## Data set: mean nearest-neighbour distance and band gap of films with (110) faces that contain oxygen

Here we report the mean nearest-neighbour distance and band gap for 10 films with (110) faces that contain oxygen, all calculated with LDA using Quantum ESPRESSO 7.5.

| crystal | crystal structure | film | mean nearest-neighbour distance (Å) | band gap (eV) |
|---|---|---|---|---|
| In2Si2O7(110) | C2/m | 15.4 Å | 1.7090 | 2.50 |
| Ta2O5(110) | Cmmm | 11.0 Å | 1.8966 | 2.40 |
| Mg3Cd2O5(110) | – | 8 Å, Cd at the surface | 1.9648 | 0.89 |
| SiO2(110) | rutile | 14.7 Å | 1.7294 | 3.97 |
| Mg3Ni2O5(110) | – | 8 Å, Ni at the surface | 1.8486 | 0.00 |
| ZnNi2O3(110) | – | 9 Å, Zn at the surface | 1.9961 | 0.00 |
| HfSiO4(110) | I4_1/amd | 6.9 Å | 1.7085 | 4.30 |
| TiO2(110) | P4_2/mnm | 12.9 Å | 1.8535 | 2.06 |
| NiO(110) | – | 9 Å, Ni at the surface | 1.9513 | 0.00 |
| Mg3Cu2O5(110) | – | 8 Å, Cu at the surface | 1.8662 | 0.00 |

The band gap and the mean nearest-neighbour distance tend to move in opposite directions: a larger band gap usually comes with a smaller mean nearest-neighbour distance. Ta2O5(110) breaks the pattern relative to Mg3Ni2O5(110). Its band gap is larger (2.40 eV against 0.00 eV), while its mean nearest-neighbour distance is larger (1.8966 Å against 1.8486 Å).